Calculated values only: mean nearest-neighbour distance, band gap and density of 8 crystals of space group Cmmm that contain nitrogen, obtained with Quantum ESPRESSO 7.5 at the PBEsol level. As a rule, PBEsol underestimates band gaps compared with measurement.

```
crystal	mean nearest-neighbour distance (Å)	band gap (eV)	density (g/cm³)
Sc3InN4	2.23	0.7	5.5
Sc3GaN4	2.18	0.4	5.0
Y3AlN4	2.30	0.3	5.6
Sc3AlN4	2.17	0.2	4.3
TaNb2N3	2.17	0.0	10.8
Ti2NbN3	2.11	0.0	6.6
Zr4CN3	2.28	0.0	7.2
Mn2Fe2N	1.87	0.0	7.8
```

The band gap mostly runs against the density here, with some exceptions. Not every pair fits. Sc3InN4 has 5.5 g/cm³ for the density and Sc3AlN4 has 4.3 g/cm³, but the band gap of Sc3InN4 (0.7 eV) is larger than that of Sc3AlN4 (0.2 eV). The 3 crystals that contain scandium have a mean band gap of 0.4 eV. The others average 0.1 eV.